Maximum zone-centre phonon frequency without LO shift and density for crystals that contain selenium

The table lists the maximum zone-centre phonon frequency without LO shift and density of 6 crystals that contain selenium, calculated with revPBE+D3 in SIESTA 5.4.2.

<table>
<tr><th>crystal</th><th>structure</th><th>max. phonon at Γ, no LO shift (cm⁻¹)</th><th>density (g/cm³)</th></tr>
<tr><td>InCuSe2</td><td>I-42d</td><td>224.8</td><td>5.6</td></tr>
<tr><td>ZnSe</td><td>wurtzite</td><td>226.0</td><td>5.2</td></tr>
<tr><td>MgHg2Te2Se</td><td>P3m1</td><td>299.1</td><td>6.5</td></tr>
<tr><td>MgCd2Te2Se</td><td>P3m1</td><td>304.6</td><td>5.0</td></tr>
<tr><td>Mg3Cd4HgSe8</td><td>Pm</td><td>316.6</td><td>5.1</td></tr>
<tr><td>MgZn2Te2Se</td><td>P3m1</td><td>325.4</td><td>4.8</td></tr>
</table>

The highest maximum zone-centre phonon frequency without LO shift belongs to MgZn2Te2Se, at 325.4 cm⁻¹. The lowest maximum zone-centre phonon frequency without LO shift belongs to InCuSe2, at 224.8 cm⁻¹. A higher density mostly goes with a lower maximum zone-centre phonon frequency without LO shift in this table. MgHg2Te2Se runs against this: its density is higher than that of InCuSe2 (6.5 g/cm³ against 5.6 g/cm³), yet its maximum zone-centre phonon frequency without LO shift is higher (299.1 cm⁻¹ against 224.8 cm⁻¹).